# Computed mean nearest-neighbour distance, band gap and density of crystals of three elements

All values in the table come from r2SCAN+D4 calculations in VASP, and they cover the mean nearest-neighbour distance, band gap and density of 14 crystals of three elements.

| crystal | structure | mean nearest-neighbour distance (Å) | band gap (eV) | density (g/cm³) |
|---|---|---|---|---|
| LaAlO3 | Imma | 2.01 | 4.250 | 6.58 |
| LaAlO3 | cubic perovskite | 2.04 | 4.028 | 6.60 |
| GaAlN2 | P3m1 | 1.90 | 3.446 | 4.78 |
| B12AsP | R3m | 1.77 | 2.776 | 3.14 |
| MgCd2S3 | P3m1 | 2.49 | 2.079 | 3.94 |
| GaAlP2 | P3m1 | 2.36 | 1.815 | 3.26 |
| CdH2O2 | P3m1 | 1.22 | 1.720 | 4.73 |
| Al4SbAs3 | Amm2 | 2.48 | 1.112 | 3.89 |
| Sb2TeS2 | R3m | 2.82 | 0.842 | 5.36 |
| Bi2Te2S | R-3m | 3.02 | 0.639 | 7.29 |
| Bi3SbTe6 | Pm | 3.06 | 0.629 | 7.23 |
| Zn2NCl | P3m1 | 2.04 | 0.319 | 4.58 |
| InTl2Bi3 | P4/mmm | 3.32 | 0.000 | 10.33 |
| AgSbSe2 | P4/mmm | 2.80 | 0.000 | 6.95 |

Where the band gap is larger, the mean nearest-neighbour distance tends to be smaller. Against this, LaAlO3 (cubic perovskite) has a larger band gap than CdH2O2 (4.028 eV against 1.720 eV), while its mean nearest-neighbour distance is larger: 2.04 Å against 1.22 Å.

MgCd2S3 and Zn2NCl are another exception: MgCd2S3 has the larger band gap (2.079 eV against 0.319 eV), yet its mean nearest-neighbour distance is larger than that of Zn2NCl (2.49 Å against 2.04 Å). The largest mean nearest-neighbour distance belongs to InTl2Bi3 (3.32 Å), while CdH2O2 has the smallest (1.22 Å).